Elastic constant C33 and elastic constant C12 of crystals that contain yttrium

The table below gives the elastic constant C33 and elastic constant C12 for 11 crystals that contain yttrium. All numbers come from PET-OMAD-S calculations run in UPET 0.3.1.

| crystal | C33 (GPa) | C12 (GPa) |
|---|---|---|
| YMo4N5 (P4/mmm) | 232 | 121.26 |
| Y3Sc2InAs6 (P3m1) | 121 | 46.37 |
| YCuO2 (P6_3/mmc) | 285 | 57.75 |
| YTaO4 (I4_1/amd) | 252 | 64.95 |
| Y4HfN5 (I4/m) | 404 | 106.29 |
| YAl2Ga3N6 (P3m1) | 324 | 106.45 |
| Y2Al2GaN5 (R3m) | 312 | 93.59 |
| Y3Sc2InP6 (P3m1) | 144 | 52.19 |
| Y3Sc2InN6 (P3m1) | 337 | 101.11 |
| YAlGaN3 (P3m1) | 425 | 152.88 |
| YGaN2 (P-4m2) | 178 | 70.75 |

In most cases, a higher elastic constant C12 goes with a higher elastic constant C33. Comparing YMo4N5 and Y2Al2GaN5 shows an exception. The elastic constant C12 is higher for YMo4N5 (121.26 GPa) than for Y2Al2GaN5 (93.59 GPa). The elastic constant C33, however, is lower for YMo4N5 (232 GPa) than for Y2Al2GaN5 (312 GPa). In the series Y3Sc2InN6 101.11 GPa, Y3Sc2InP6 52.19 GPa, Y3Sc2InAs6 46.37 GPa, one element is replaced by the next one down its group. Each step decreases the elastic constant C12. The highest elastic constant C12 in the table belongs to YAlGaN3 (152.88 GPa). The lowest elastic constant C12 belongs to Y3Sc2InAs6 (46.37 GPa). Of the crystals in the table, 7 contain nitrogen. Their mean elastic constant C12 is 107.48 GPa. The mean elastic constant C12 of all others is 55.31 GPa.